**Calculated band gaps for crystals of space group I4_1/amd that contain oxygen**

Using VASP, the band gaps of the 15 crystals of space group I4_1/amd that contain oxygen collected in this table were computed with SCAN. All crystal structures were relaxed beforehand with r2SCAN. The mean atomic mass is not a calculated result but follows directly from the chemical formula.

```
crystal  band gap (eV)  mean atomic mass (u)
ZrSiO4            5.22                  30.6
YSbO4             2.99                  45.8
ScAsO4            4.41                  30.6
ZnSnO2            0.28                  54.0
HfSiO4            5.93                  45.1
ZrO2              4.47                  41.1
CaO2              0.00                  24.0
NbO2              0.00                  41.6
YPO4              6.58                  30.6
MgZnO2            2.52                  30.4
MgCuO2            0.00                  30.0
YAsO4             4.58                  38.0
TaO2              0.00                  71.0
ZnCdO2            0.36                  52.4
CaZnO2            2.93                  34.4
```

No clear relation between the band gap and the mean atomic mass is apparent in this table. A mean band gap of 4.72 eV is found for the 3 entries that contain yttrium, while the remaining entries give 2.18 eV. Along the series YPO4 6.58 eV, YAsO4 4.58 eV, YSbO4 2.99 eV, where one element moves down its group, the band gap decreases at each step.